**Crystals that contain niobium compared by shear modulus, Grüneisen parameter, formation energy and Debye temperature**

Using Quantum ESPRESSO 7.5 at the PBEsol level, we computed the shear modulus, Grüneisen parameter, formation energy and Debye temperature of 19 crystals that contain niobium. The table collects these results.

\begin{tabular}{lrrrrr}
\hline
crystal & structure & shear modulus (GPa) & Grüneisen parameter at 300 K & formation energy (eV/atom) & elastic Debye temperature (K) \\
\hline
Zr2NbB6 & R-3m & 235 & 1.427 & -0.989 & 925.4 \\
Ti3NbC4 & Pm-3m & 203 & 1.665 & -0.883 & 899.4 \\
Nb2MoB6 & R-3m & 197 & 2.429 & -0.636 & 834.9 \\
Ta2NbB6 & R-3m & 222 & 1.818 & -0.739 & 723.3 \\
TiNb3H8 & Pm-3m & 75 & 1.145 & -0.424 & 594.0 \\
NbC & WC type & 106 & 1.914 & -0.214 & 551.1 \\
NbAsP & Cm & 104 & 1.245 & -0.674 & 511.3 \\
TaNbP2 & Pc & 123 & 1.390 & -1.071 & 490.4 \\
NbMo3 & Fm-3m & 112 & 1.551 & -0.089 & 444.5 \\
NbSiC2 & P-4m2 & 45 & 0.098 & 0.242 & 442.1 \\
NbAlIr2 & P4/mmm & 139 & 2.111 & -0.790 & 421.3 \\
NbWMo2 & Heusler & 119 & 1.561 & -0.111 & 413.2 \\
Nb3Ir & Pm-3n & 108 & 1.621 & -0.424 & 395.6 \\
NbRuSb & half-Heusler & 71 & 1.633 & -0.407 & 347.5 \\
Nb7Au & Im-3m & 73 & 1.810 & -0.067 & 345.0 \\
NbAlCu2 & Heusler & 42 & 1.912 & -0.075 & 334.5 \\
TiNbMo2 & Heusler & 47 & 1.708 & -0.097 & 312.6 \\
Ti3NbH8 & Pm-3m & 9 & 1.021 & -0.546 & 247.3 \\
TiTaNb2 & Heusler & 27 & 1.716 & 0.034 & 215.3 \\
\hline
\end{tabular}

In this table the shear modulus and the Grüneisen parameter show no clear relation to each other. The Grüneisen parameter is largest for Nb2MoB6, at 2.429, and smallest for NbSiC2, at 0.098.